For 12 point defects in crystals that contain oxygen, we calculate the change in volume per atom, distance to the site's neighbours and maximum gap near the Fermi level with PBEsol, running the calculations in the unnamed code, and collect the results in the table below.

| crystal | crystal structure | defect | change in volume (%) | mean distance to neighbours (Å) | max. gap near the Fermi level (eV) |
|---|---|---|---|---|---|
| BaTiO3 | P4mm | Sr-doped, cell of 40 atoms | −0.828 | 2.7824 | 1.852 |
| BaZrO3 | cubic perovskite | 16.7% P | 11.277 | 2.5970 | 0.823 |
| La2MgHfO6 | P2_1/c | S-doped, cell of 40 atoms | 2.944 | 2.3491 | 3.862 |
| Y2O3 | C2/m | Nb-doped, cell of 30 atoms | −1.573 | 2.2797 | 3.196 |
| Ba3SrTa2O9 | P6_3/m | N-doped, cell of 30 atoms | 0.329 | 2.1506 | 2.663 |
| Mg5ZnO6 | Amm2 | 3.33% Li | −0.423 | 2.0993 | 2.293 |
| BaAl2O4 | P6_322 | Cd-doped, cell of 42 atoms | 2.517 | 2.0874 | 3.402 |
| Ca2Nb2O7 | Fd-3m | Sn-doped, cell of 44 atoms | 0.186 | 2.0445 | 2.615 |
| MgCdSn2O6 | R3 | Nb-doped, cell of 40 atoms | 0.479 | 2.0167 | 1.845 |
| La2SeO2 | P-3m1 | Ti-doped, cell of 30 atoms | −2.235 | 1.9383 | 1.929 |
| Zr2WMoO10 | Cm | 5% N | 0.679 | 1.8274 | 0.495 |
| BaGeB2O6 | R-3 | 7.14% Al | 0.990 | 1.7903 | 4.114 |

Sr-doped BaTiO3 has the largest distance to the site's neighbours in the table, 2.7824 Å, while BaGeB2O6 with 7.14% Al has the smallest, 1.7903 Å. In these crystals, the change in volume per atom does not follow the distance to the site's neighbours in any clear way.